What follows is a table of maximum gap near the Fermi level and defect formation energy for 12 copper interstitials in crystals that contain phosphorus, computed with PBEsol in VASP.

| crystal | crystal structure | defect | max. gap near the Fermi level (eV) | defect formation energy (eV) |
|---|---|---|---|---|
| FePI | Pmn2_1 | Cu interstitial, cell of 25 atoms | 0.3 | 1.316 |
| Ga7SbAs2P4 | Cm | Cu interstitial, cell of 29 atoms | 0.3 | 1.846 |
| ZnGeP2 | I-42d | Cu interstitial, cell of 33 atoms | 0.6 | 1.722 |
| Ga2AsP | Cm | Cu interstitial, −0.75% biaxial strain in the (11-20) plane, cell of 37 atoms | 0.7 | 1.907 |
| Al2In5P7 | R3m | Cu interstitial, cell of 43 atoms | 0.9 | 1.563 |
| AlPO4 | I-4 | Cu interstitial, −1.5% biaxial strain in the (001) plane, cell of 49 atoms | 1.2 | 4.064 |
| Al2In3P5 | Imm2 | Cu interstitial, cell of 31 atoms | 1.2 | 1.751 |
| Al5InP6 | C222 | Cu interstitial, cell of 25 atoms | 1.3 | 1.515 |
| Al4Ga3P7 | R3m | Cu interstitial, cell of 43 atoms | 1.3 | 1.697 |
| Al4GaP5 | Cm | Cu interstitial, cell of 31 atoms | 1.3 | 1.615 |
| Li16TaNbP8O | R3 | Cu interstitial, cell of 28 atoms | 1.4 | 0.856 |
| Ca3PI3 | I4_132 | Cu interstitial, cell of 29 atoms | 1.6 | 1.856 |

The Cu interstitial in AlPO4 has the highest defect formation energy here (4.064 eV), and the Cu interstitial in Li16TaNbP8O the lowest (0.856 eV). In this table, defect formation energy and maximum gap near the Fermi level don't appear to be related in any clear way. Similar defect formation energy doesn't guarantee similar maximum gap near the Fermi level. For the Cu interstitial in Ga7SbAs2P4 and the Cu interstitial in Ca3PI3, the defect formation energy is 1.846 eV and 1.856 eV, while the maximum gap near the Fermi level is 0.3 eV and 1.6 eV. Each defect is neutral, and the energies assume atoms are exchanged with the pure elements.